Listed below are the minimum direct gaps of 6 crystals of the CdI2 type, as calculated using LAK and the VASP 6.6.1 code. The crystal structures had previously been relaxed with r2SCAN+D3(BJ). The mean atomic mass is not a calculated quantity but follows directly from the chemical formula.

```
crystal,minimum direct gap (eV),mean atomic mass (u)
SnS2,2.6,61
HfS2,2.5,81
ZrS2,2.0,52
ZrSe2,1.4,83
PtS2,1.3,86
TiS2,0.8,37
```

The minimum direct gap is largest for SnS2 (2.6 eV) and smallest for TiS2 (0.8 eV). We find no systematic dependence of the mean atomic mass on the minimum direct gap among these crystals.